Table of formation energy and volume per atom for crystals of space group Cmmm

This table holds calculated formation energy and volume per atom for 11 crystals of space group Cmmm. The calculations used PBEsol and were run in GPAW.

```
crystal,formation energy (eV/atom),volume per atom (Å³)
SnPb3S4,-0.53,25.07
RuSiO4,-1.82,9.11
ZrTi2TaSi4,-0.53,15.41
Al4CoNiIr2,-0.76,12.52
YNiPt4,-0.65,16.73
Cs6BrCl5,-1.99,34.40
Co3NiSi8,-0.56,12.65
Sr3Zr2HfO9,-3.35,14.00
Lu2Co5RuB4,-0.55,10.75
ZrSnSe4,-0.68,26.44
CuIr,0.22,13.22
```

The largest volume per atom in the table belongs to Cs6BrCl5 (34.40 Å³), the smallest to RuSiO4 (9.11 Å³). The formation energy does not follow the volume per atom in any clear way here. The 3 crystals that contain cobalt have a mean volume per atom of 11.97 Å³, the others a mean of 19.30 Å³. I note that some of these crystals exist only on paper, and the calculations do not tell whether they can be made.